The table below holds 14 films with (10-10) faces. Its columns give the mean nearest-neighbour distance, surface energy and work function. The values come from calculations with r2SCAN in VASP 6.6.1.

\begin{tabular}{lrrrrr}
\hline
crystal & crystal structure & film & mean nearest-neighbour distance (Å) & surface energy (J/m²) & work function (eV) \\
\hline
BaMg2(10-10) & P6\_3/mmc & 17.0 Å & 3.34 & 0.48 & 2.33 \\
Hf2TiC3(10-10) & P-3m1 & 11.1 Å & 2.14 & 4.13 & 3.59 \\
SrAg4Sb2(10-10) & R-3m & 4.1 Å & 2.81 & 0.77 & 3.73 \\
HfNi2Sb(10-10) & P6\_3/mmc & 10.8 Å & 2.48 & 2.20 & 3.77 \\
Pb(10-10) & hcp & 9.0 Å & 3.37 & 0.35 & 3.81 \\
HfN(10-10) & NiAs type & 8.1 Å & 2.21 & 2.23 & 3.94 \\
Nb6C5N(10-10) & P-31m & 4.6 Å & 2.06 & 3.39 & 4.04 \\
VMoN2(10-10) & P-3m1 & 9.6 Å & 2.03 & 2.24 & 4.31 \\
TaCo2(10-10) & P6\_3/mmc & 12.2 Å & 2.44 & 2.99 & 4.31 \\
Cu2Ag(10-10) & P-3m1 & 7.0 Å & 2.51 & 1.25 & 4.46 \\
Cu3AuSn4(10-10) & P-3m1 & 3.6 Å & 2.59 & 0.64 & 4.48 \\
PtTe(10-10) & NiAs type & 7.3 Å & 2.76 & 0.34 & 4.71 \\
NiAs(10-10) & NiAs type & 6.2 Å & 2.35 & 0.98 & 5.08 \\
AlP(10-10) & NiAs type & 18.6 Å & 2.49 & 1.18 & 5.95 \\
\hline
\end{tabular}

The surface energy is highest for Hf2TiC3(10-10) (4.13 J/m²). It is lowest for PtTe(10-10) (0.34 J/m²). Crystals with a larger mean nearest-neighbour distance mostly have a lower surface energy. This is a tendency, not a strict rule. Compare BaMg2(10-10) with PtTe(10-10). The mean nearest-neighbour distance of BaMg2(10-10) is larger, 3.34 Å against 2.76 Å. But the surface energy of BaMg2(10-10) is higher, 0.48 J/m² against 0.34 J/m². Likewise, compare Hf2TiC3(10-10) with VMoN2(10-10). The mean nearest-neighbour distance of Hf2TiC3(10-10) is 2.14 Å, and that of VMoN2(10-10) is 2.03 Å. The larger mean nearest-neighbour distance belongs to Hf2TiC3(10-10). The surface energy of Hf2TiC3(10-10) is nevertheless higher, with 4.13 J/m² against 2.24 J/m².